### Effective hole mass and band gap across crystals of space group Cm

Take 10 crystals of space group Cm. Their effective hole mass and band gap were worked out with PBE+D3(BJ) in VASP 6.6.1, and that is what the table shows.

| crystal | hole mass (mₑ) | band gap (eV) |
|---|---|---|
| NbReWS6 | 0.72 | 0.599 |
| Sc2BiSbTe2Se4 | 0.21 | 0.406 |
| Mo3Te2Se3S | 1.16 | 0.738 |
| Al3Se2S | 0.49 | 1.216 |
| AsPI4N2 | 1.41 | 1.219 |
| HfSn3Se3S5 | 0.44 | 0.362 |
| Si2AsP | 0.47 | 0.678 |
| Mo3Se5S | 0.86 | 0.728 |
| ZrHf2Se2S4 | 0.28 | 0.540 |
| NbPS4 | 0.66 | 0.509 |

Of all the crystals here, the band gap is largest for AsPI4N2 (1.219 eV) and smallest for HfSn3Se3S5 (0.362 eV). There is a tendency here: where the band gap is larger, the effective hole mass is usually larger too.

An exception is Al3Se2S: its band gap is larger than that of NbReWS6 (1.216 eV against 0.599 eV), yet its effective hole mass is smaller (0.49 mₑ against 0.72 mₑ). The band gap of Al3Se2S is 1.216 eV and that of AsPI4N2 is 1.219 eV, about the same. Their effective hole masses, though, come out quite different: 0.49 mₑ and 1.41 mₑ. Keep in mind that the calculations say nothing about whether each crystal can be made, and some of these exist only on paper.